Calculated defect formation energy and maximum gap near the Fermi level of selenium vacancies

We calculated the defect formation energy and maximum gap near the Fermi level of 9 selenium vacancies with r2SCAN, using VASP, and collect the results in the table below.

\begin{tabular}{lrrrr}
\hline
crystal & crystal structure & defect & defect formation energy (eV) & max. gap near the Fermi level (eV) \\
\hline
MgZn3CdSe5 & Imm2 & Se vacancy (site 5 of 5), cell of 29 atoms & 3.7 & 1.812 \\
Zn2Cd2Se3S & Pm & Se vacancy (site 3 of 3), cell of 31 atoms & 3.5 & 1.711 \\
Cd4SeS3 & Pmm2 & Se vacancy, cell of 31 atoms & 3.0 & 1.635 \\
Cd4HgTe3Se2 & Imm2 & Se vacancy (site 2 of 2), cell of 29 atoms & 2.9 & 1.043 \\
Al2GaInSe6 & R3 & Se vacancy (site 1 of 2), cell of 29 atoms & 2.1 & 0.961 \\
ZnHgTeSe & P3m1 & Se vacancy, cell of 35 atoms & 2.0 & 0.565 \\
Cu3PSe4 & Pmn2\_1 & Se vacancy (site 3 of 3), cell of 31 atoms & 1.6 & 0.393 \\
VSeO4 & P2\_1/c & Se vacancy, cell of 47 atoms & 0.9 & 0.995 \\
K2Se3 & Cmc2\_1 & Se vacancy (5-fold site), cell of 29 atoms & -0.7 & 0.803 \\
\hline
\end{tabular}

The maximum gap near the Fermi level and the defect formation energy are positively correlated: where the maximum gap near the Fermi level is larger, the defect formation energy is usually higher too. Comparing the Se vacancy in VSeO4 and the Se vacancy in ZnHgTeSe shows a deviation from this behaviour, since the Se vacancy in VSeO4 combines a larger maximum gap near the Fermi level (0.995 eV against 0.565 eV) with a defect formation energy that is lower (0.9 eV against 2.0 eV). The Se vacancy in K2Se3 and the Se vacancy in Cu3PSe4 provide another counterexample, since the Se vacancy in K2Se3 combines the larger maximum gap near the Fermi level of the two (0.803 eV vs. 0.393 eV) with a defect formation energy that is lower than that of the Se vacancy in Cu3PSe4 (-0.7 eV vs. 1.6 eV). A mean defect formation energy of 3.3 eV is found for the 4 crystals that contain cadmium, and one of 1.2 eV for all others. The highest defect formation energy in the table belongs to the Se vacancy in MgZn3CdSe5 (3.7 eV) and the lowest defect formation energy to the Se vacancy in K2Se3 (-0.7 eV). Only neutral defects are considered here, and the energies assume that atoms are exchanged with the pure elements.